## Comparing distance to the site's neighbours and change in volume per atom in point defects in crystals that contain tin

Using UPET with PET-OMat-S, the distance to the site's neighbours and change in volume per atom were calculated for 16 point defects in crystals that contain tin. The table below shows what came out.

```
crystal,crystal structure,defect,mean distance to neighbours (Å),change in volume (%)
SnPb2O4,P4_2/mbc,"Al-doped, cell of 28 atoms",1.9837,-3.6
Ti2SnPbO6,P4mm,16.7% F,2.0333,-3.1
Si2SnC3,P3m1,"N-doped, cell of 24 atoms",2.0474,-1.2
ZnCdSnO4,Pmma,"Ga-doped, cell of 28 atoms",2.0881,-1.8
Cu2ZnSnS4,I-42m,"W-doped, cell of 40 atoms",2.2965,-0.9
Ge3Sn,P6_3mc,12.5% Al,2.4991,-1.6
SiGe4Sn3,P-43m,"Ga-doped, cell of 32 atoms",2.5268,0.4
FeCu2SnS4,Fmm2,"Sb-doped, cell of 32 atoms",2.6050,0.6
Si4Ge3Sn3,Imm2,25% Ga,2.6174,1.6
TiSn3S8,R-3m,"In-doped, cell of 24 atoms",2.6551,0.3
PtSnTe2S2,Cm,"As-doped, cell of 24 atoms",2.6852,-1.6
In3Au4Sn3,P3m1,8.33% Pt,2.8239,-1.2
BaSnO3,cubic perovskite,"Li-doped, cell of 40 atoms",2.8912,-1.0
LaAuSn,P6_3mc,"8.33% Li, +1.2% biaxial strain in the (0001) plane",3.0465,0.1
GeSnSb2,I-42d,25% Bi,3.1638,1.9
Mg2InSn,Cmmm,12.5% Pb,3.3367,3.9
```

The crystal with the largest distance to the site's neighbours is Mg2InSn with 12.5% Pb (3.3367 Å), and the one with the smallest distance to the site's neighbours is Al-doped SnPb2O4 (1.9837 Å). There is a tendency in the table: where the distance to the site's neighbours is larger, the change in volume per atom is usually larger as well. It is a tendency, not a strict law, so some crystals may not follow it. One exception is given by In3Au4Sn3 with 8.33% Pt and Ga-doped SiGe4Sn3, with values of distance to the site's neighbours of 2.8239 Å and 2.5268 Å and values of change in volume per atom of -1.2 % and 0.4 %. Here the crystal with the larger distance to the site's neighbours, In3Au4Sn3 with 8.33% Pt, has the smaller change in volume per atom. If we pick out the 4 crystals that contain oxygen, their mean distance to the site's neighbours comes to 2.2491 Å. The others have a mean distance to the site's neighbours of 2.6919 Å.